The minimum optical phonon frequency and effective hole mass of 8 crystals of space group I4/mmm were calculated with PBEsol in VASP 6.6.1, and the results are collected in the following table.

| crystal | min. optical phonon at Γ (cm⁻¹) | hole mass (mₑ) |
|---|---|---|
| NaAgO | 55.95 | 3.4 |
| Li2NiH4 | 249.97 | 2.1 |
| Ca2ZrO4 | −138.85 | 1.4 |
| Mg6CdO7 | 84.84 | 0.6 |
| Sc2SO2 | −68.17 | 0.6 |
| Ag3IBr2 | 24.95 | 0.4 |
| Lu2InN3 | 102.30 | 0.3 |
| Cs2AgAuCl6 | 38.41 | 0.3 |

A comparison of the effective hole mass and minimum optical phonon frequency columns reveals no consistent trend.

The table reports imaginary phonon frequencies with a negative sign. Their presence indicates that the structure as given is not a stable one.